Here we consider 14 crystals of space group P-4m2 that contain tellurium and report their volume per atom and density, which were calculated at the SevenNet-l3i5 level with SevenNet 0.13.0. Unlike the other columns, the mean atomic mass is fixed by the formula and needs no calculation.

| crystal | mean atomic mass (u) | volume per atom (Å³) | density (g/cm³) |
|---|---|---|---|
| Bi2TeCl2O | 105 | 24.94 | 7.018 |
| Hg4TeS3 | 128 | 29.32 | 7.264 |
| AgInTe2 | 119 | 35.12 | 5.649 |
| Li2FeTe2 | 65 | 25.71 | 4.197 |
| MgZnTe2 | 86 | 32.09 | 4.462 |
| Zn4TeSeS2 | 67 | 23.31 | 4.739 |
| ZnBeTe2 | 82 | 26.37 | 5.189 |
| Be2TeSe | 56 | 20.18 | 4.620 |
| HgZnTe2 | 130 | 33.04 | 6.549 |
| MgCdTe2 | 98 | 35.41 | 4.595 |
| LiIn3P2Te2 | 84 | 29.99 | 4.627 |
| In3AgP2Te2 | 96 | 30.52 | 5.234 |
| Zn2TeSe | 84 | 26.53 | 5.279 |
| NaIn3P2Te2 | 86 | 32.37 | 4.390 |

- The largest volume per atom in the table belongs to MgCdTe2 (35.41 Å³), and the smallest to Be2TeSe (20.18 Å³).
- Crystals with a larger volume per atom tend to have a higher mean atomic mass as well.
- Not every pair follows this pattern. Although LiIn3P2Te2 has a larger volume per atom than Bi2TeCl2O, 29.99 Å³ versus 24.94 Å³, its mean atomic mass of 84 u is lower than that of Bi2TeCl2O, which is 105 u.
- Averaged over the 3 crystals that contain selenium, the volume per atom is 23.34 Å³, while the remaining crystals average 30.44 Å³.